**Computed surface energy, work function and mean nearest-neighbour distance for a set of films that contain platinum**

Listed below are 7 films that contain platinum with their surface energy, work function and mean nearest-neighbour distance, as obtained from r2SCAN calculations in the unnamed plane-wave code.

```
crystal,crystal structure,film,surface energy (J/m²),work function (eV),mean nearest-neighbour distance (Å)
NiPtSi2(010),Pmc2_1,17.2 Å,2.189,4.71,2.315
Ni2Pd3PtSi3(010),Amm2,15.8 Å,1.977,4.68,2.342
Cu4Pt(001),Immm,19.5 Å,1.953,4.42,2.510
ZrPtSn(110),half-Heusler,9.1 Å,1.894,4.08,2.677
Pt2SiGe(010),P2_1/m,7.3 Å,1.375,4.80,2.393
BaPt4Si4(100),I4/m,4.2 Å,1.174,4.52,2.462
SrPtAs(11-20),P6_3/mmc,10.7 Å,0.959,3.72,2.665
```

Crystals with a larger mean nearest-neighbour distance tend to have a smaller work function. An exception to this tendency is ZrPtSn(110): its mean nearest-neighbour distance is larger than that of SrPtAs(11-20) (2.677 Å against 2.665 Å), yet its work function is larger (4.08 eV against 3.72 eV). At the upper end of the range of mean nearest-neighbour distance lies ZrPtSn(110) with 2.677 Å. At the lower end lies NiPtSi2(010) with 2.315 Å.